The table below gives the formation energies of 18 crystals that contain titanium, as calculated with PBE+D3(BJ) in GPAW. The mean atomic mass is not a result of the calculations but follows directly from the formula.

| crystal | mean atomic mass (u) | formation energy (eV/atom) |
|---|---|---|
| Ti2CO2 (I-4m2) | 27.9 | -1.7458 |
| Hf3TiS8 (P2/m) | 70.0 | -1.6208 |
| Ti2Br3Cl3 (Pm) | 55.2 | -1.5918 |
| TiBr3 (P-1) | 71.9 | -1.4484 |
| Hf2TiSe6 (R-3) | 97.6 | -1.2493 |
| Ti2NbMoS8 (P-6m2) | 45.1 | -1.1770 |
| Ti3SnS8 (P-3m1) | 43.2 | -1.1467 |
| Ti2ReWS8 (P3m1) | 60.2 | -0.9792 |
| HfTiTe2Se2 (P2/m) | 106.6 | -0.9640 |
| TiW3Se2S6 (P3m1) | 79.1 | -0.9341 |
| TiWSe2S2 (Cm) | 75.6 | -0.9070 |
| TiPtS4 (P2/m) | 61.9 | -0.8566 |
| TiWSe3S (P3m1) | 83.4 | -0.8444 |
| Zr3TiTe8 (P2/m) | 111.9 | -0.8387 |
| TiMoSe4 (P-6m2) | 76.6 | -0.8249 |
| TiMo3Se8 (Pmm2) | 80.6 | -0.7294 |
| TiWTe2S2 (P-6m2) | 91.8 | -0.6691 |
| TiSnTe4 (P3m1) | 112.8 | -0.3520 |

The mean atomic mass and the formation energy broadly rise together: the crystals with a higher mean atomic mass mostly have a higher formation energy. An exception is seen with Hf2TiSe6 and TiPtS4: Hf2TiSe6 has the higher mean atomic mass (97.6 u against 61.9 u), yet its formation energy (-1.2493 eV/atom) is lower than that of TiPtS4 (-0.8566 eV/atom). For the 4 crystals that contain tellurium, the mean formation energy is -0.7059 eV/atom. For the remaining ones, it is -1.1468 eV/atom.